### Calculated maximum zone-centre phonon frequency without LO shift and Young's modulus of crystals of space group C2/m

The table lists the maximum zone-centre phonon frequency without LO shift and Young's modulus of 9 crystals of space group C2/m, calculated with PBEsol in the unnamed code.

```
crystal   max. phonon at Γ, no LO shift (cm⁻¹)  Young's modulus (GPa)
Zr2Ta5C7                                 668.3                  533.0
Zr3Ti4N7                                 631.8                  422.8
Lu3InN4                                  578.4                  298.0
Ce3HfO8                                  581.4                  224.6
Ce3ZrO8                                  576.3                  222.5
Ti6Al5Ga                                 339.7                  179.4
Ce3TiO8                                  572.3                  126.8
La2SeNF                                  512.8                   78.4
Ga2HgSe2                                 305.1                   28.1
```

The maximum zone-centre phonon frequency without LO shift and the Young's modulus tend to increase together across the table. The tendency does not hold for Ce3HfO8 and Lu3InN4: the maximum zone-centre phonon frequency without LO shift of Ce3HfO8 is higher (581.4 cm⁻¹ against 578.4 cm⁻¹), but its Young's modulus, 224.6 GPa, is lower than that of Lu3InN4, 298.0 GPa. Of the crystals listed, Zr2Ta5C7 has the highest maximum zone-centre phonon frequency without LO shift, at 668.3 cm⁻¹, and Ga2HgSe2 the lowest maximum zone-centre phonon frequency without LO shift, at 305.1 cm⁻¹.